**Films that contain tellurium: electron affinity, band gap and ionisation energy**

This table holds electron affinity, band gap and ionisation energy for 16 films that contain tellurium, all calculated in GPAW 26.7.0 at the HSE06@PBE level. Geometry came from a prior PBEsol relaxation.

\begin{tabular}{lrrrrr}
\hline
crystal & crystal structure & film & electron affinity (eV) & band gap (eV) & ionisation energy (eV) \\
\hline
Na2Li2TeSe(11-20) & R3m & 4.7 Å & 1.8 & 3.058 & 4.9 \\
SnPbTeSe(11-20) & R3m & 8.7 Å & 3.6 & 1.170 & 4.8 \\
Ge5Te4S(010) & Cm & 4.1 Å & 3.8 & 0.911 & 4.7 \\
Zn2CdTe3(100) & I-4m2 & 6.6 Å & 3.4 & 2.170 & 5.6 \\
ZnCd2Te3(110) & Cmc2\_1 & 8.8 Å & 3.3 & 2.499 & 5.8 \\
Pb3TeSe2(010) & P2\_1/m & 4.4 Å & 3.2 & 1.871 & 5.1 \\
RbTlTe(010) & Pnma & 7.7 Å & 2.6 & 1.597 & 4.2 \\
Ge2SnTe2Se(010) & Cm & 10.4 Å & 4.0 & 0.688 & 4.7 \\
LiAgTe(110) & half-Heusler & 6.9 Å & 3.4 & 1.399 & 4.8 \\
CdTe(10-10) & P3\_121 & 5.2 Å & 4.4 & 1.326 & 5.7 \\
Cd2TeSe(11-20) & R3m & 11.1 Å & 4.0 & 1.884 & 5.8 \\
Pb5TeS4(110) & I4/m & 13.4 Å & 3.3 & 1.284 & 4.6 \\
Mg3Te2S(11-20) & P3m1 & 6.5 Å & 3.0 & 3.182 & 6.1 \\
CaPbTeSe(11-20) & – & 9 Å, Se at the surface & 2.8 & 2.064 & 4.9 \\
ZnCd3HgTe5(010) & Cm & 4.5 Å & 3.1 & 2.569 & 5.7 \\
Na2Te(110) & antifluorite & 10.2 Å & 2.3 & 2.862 & 5.2 \\
\hline
\end{tabular}

- Band gap is largest for Mg3Te2S(11-20), at 3.182 eV, and smallest for Ge2SnTe2Se(010), at 0.688 eV.
- Electron affinity and band gap tend to move in opposite directions: where electron affinity is larger, band gap is usually smaller.
- ZnCd2Te3(110) and RbTlTe(010) break the pattern. Electron affinity: 3.3 eV for ZnCd2Te3(110), 2.6 eV for RbTlTe(010). Band gap: 2.499 eV for ZnCd2Te3(110), 1.597 eV for RbTlTe(010), so the band gap of ZnCd2Te3(110) is larger.
- Cd2TeSe(11-20) is also an exception: it has the larger electron affinity (4.0 eV against 3.3 eV for Pb5TeS4(110)), yet its band gap is larger, at 1.884 eV against 1.284 eV.